## Films that contain copper, calculated mean nearest-neighbour distance and surface energy

For 11 films that contain copper, the mean nearest-neighbour distance and surface energy were computed at the LDA level in VASP and are listed here.

```
crystal            crystal structure    film  mean nearest-neighbour distance (Å)  surface energy (J/m²)
NiCu(101)                     P4/mmm   8.0 Å                                2.408                   2.13
ScInCu2O4(010)                  C2/m   6.4 Å                                1.856                   1.13
Ca2CuCl2O2(100)               I4/mmm   9.5 Å                                2.250                   1.04
In2CuIrSn2(11-20)               R-3m   9.0 Å                                2.658                   0.95
Al4CuRu(11-20)                  R-3m   4.0 Å                                2.410                   1.61
ScAlCu2O4(11-20)               P-3m1   7.5 Å                                1.838                   1.22
InCoCuAu(110)                  F-43m   6.4 Å                                2.582                   1.44
Al5Cu2(010)                      P-1  17.0 Å                                2.550                   1.22
Sr2CuO4(001)                  I4/mmm  18.1 Å                                2.058                   0.70
Al2Cu(100)                    I4/mcm   8.9 Å                                2.444                   1.60
CrCuSe2(11-20)                   R3m   7.3 Å                                2.339                   0.67
```

The highest surface energy in the table was found for NiCu(101), at 2.13 J/m². The lowest surface energy was that of CrCuSe2(11-20), at 0.67 J/m². Sorting the crystals by surface energy did not bring the mean nearest-neighbour distance into any clear order.